The density and minimum direct gap of crystals of four elements

Below are calculated values for 16 crystals of four elements. The table gives the density and minimum direct gap, computed with rev-vdW-DF2 in Quantum ESPRESSO. The mean atomic mass is not a result of the calculations. It follows from the formula.

| crystal | structure | mean atomic mass (u) | density (g/cm³) | minimum direct gap (eV) |
|---|---|---|---|---|
| GaB5P3N3 | P-6m2 | 21.56 | 2.695 | 0.636 |
| Ga2B2PN3 | Pmm2 | 29.26 | 3.569 | 1.513 |
| BeCdH2F2 | Cmmm | 26.91 | 3.589 | 3.317 |
| GaB3AsN3 | Cm | 27.39 | 3.731 | 0.433 |
| Sc2GeSb2S7 | P-3m1 | 52.54 | 3.889 | 0.744 |
| Al2Ga2Se3S | P3m1 | 57.80 | 3.961 | 1.232 |
| Ga2In2SeS3 | Cm | 68.03 | 4.503 | 0.729 |
| ZnSnTeSe | P-6m2 | 97.67 | 4.647 | 0.389 |
| HgPI2N | Amm2 | 99.87 | 5.197 | 1.180 |
| YInGe2Te5 | P3m1 | 109.67 | 6.044 | 0.682 |
| ZrHfSe3S | Cm | 89.78 | 6.070 | 0.393 |
| GePbSeS | Pmn2_1 | 97.72 | 6.505 | 0.483 |
| AgBiNCl | R3m | 91.58 | 7.756 | 1.342 |
| W2Mo2Te7Se | Pm | 127.65 | 8.308 | 0.795 |
| W4TeSe5S2 | P3m1 | 110.16 | 8.925 | 0.452 |
| W2TeSe2S | P3m1 | 114.21 | 9.011 | 0.809 |

As a tendency, the mean atomic mass is higher in crystals whose density is higher. An exception to the trend: AgBiNCl has a higher density than HgPI2N (7.756 g/cm³ against 5.197 g/cm³), but a lower mean atomic mass (91.58 u against 99.87 u). The atoms of HgPI2N are heavier than those of AgBiNCl. Still, HgPI2N has the lower density. The reason is its volume per atom: 31.911 Å³ against 19.605 Å³. ZrHfSe3S and ZnSnTeSe also break the trend. ZrHfSe3S has the higher density (6.070 g/cm³ against 4.647 g/cm³), but its mean atomic mass is lower (89.78 u against 97.67 u). The lower density of ZnSnTeSe comes from the room its atoms take up. Its volume per atom is 34.897 Å³, against 24.561 Å³ for ZrHfSe3S. This outweighs the higher atomic mass of ZnSnTeSe. The 3 crystals that contain tungsten have a mean density of 8.748 g/cm³. The others have a mean of 4.781 g/cm³.